The table lists change in volume per atom, substitution energy, density of states near the Fermi level and distance to the site's neighbours for 9 bismuth-doped crystals that contain tin, calculated with PBEsol in VASP.

```
crystal	crystal structure	defect	change in volume (%)	substitution energy (eV)	DOS within 0.4 eV of the Fermi level (states/eV per atom)	mean distance to neighbours (Å)
Ti5Sn3	P6_3/mcm	Bi-doped, cell of 32 atoms	0.533	0.6	0.953	2.9374
CoSn2	I4/mcm	Bi-doped, cell of 24 atoms	1.208	0.7	0.559	3.1602
NiCuAgSn	F-43m	Bi-doped, cell of 32 atoms	1.191	1.0	0.409	2.7461
CdSnSb2	R3m	Bi-doped, cell of 28 atoms	0.858	0.5	0.264	3.0347
Si6SnC	R3m	Bi-doped, cell of 32 atoms	0.724	0.9	0.185	2.5531
SiGe2Sn	P3m1	Bi-doped, cell of 36 atoms	1.282	0.9	0.147	2.7121
Si5GeSn2	R3m	Bi-doped, cell of 32 atoms	2.419	0.9	0.144	2.7111
Si2GeSnC2	P3m1	Bi-doped, cell of 24 atoms	5.696	2.1	0.143	2.4074
SnGeSiC	P3m1	Bi-doped, cell of 36 atoms	1.452	1.4	0.129	2.4574
```

As a rule, the distance to the site's neighbours is larger in crystals whose density of states near the Fermi level is higher. Bi-doped Ti5Sn3 and Bi-doped CoSn2 break the pattern. Density of states near the Fermi level: 0.953 states/eV per atom for Bi-doped Ti5Sn3, 0.559 states/eV per atom for Bi-doped CoSn2. Distance to the site's neighbours: 2.9374 Å for Bi-doped Ti5Sn3, 3.1602 Å for Bi-doped CoSn2, so the distance to the site's neighbours of Bi-doped Ti5Sn3 is smaller. Distance to the site's neighbours is largest for Bi-doped CoSn2, at 3.1602 Å, and smallest for Bi-doped Si2GeSnC2, at 2.4074 Å. For the 3 crystals that contain carbon, the mean distance to the site's neighbours comes to 2.4726 Å. The other crystals give 2.8836 Å. The defect energies are for neutral defects, with atoms exchanged with the pure elements.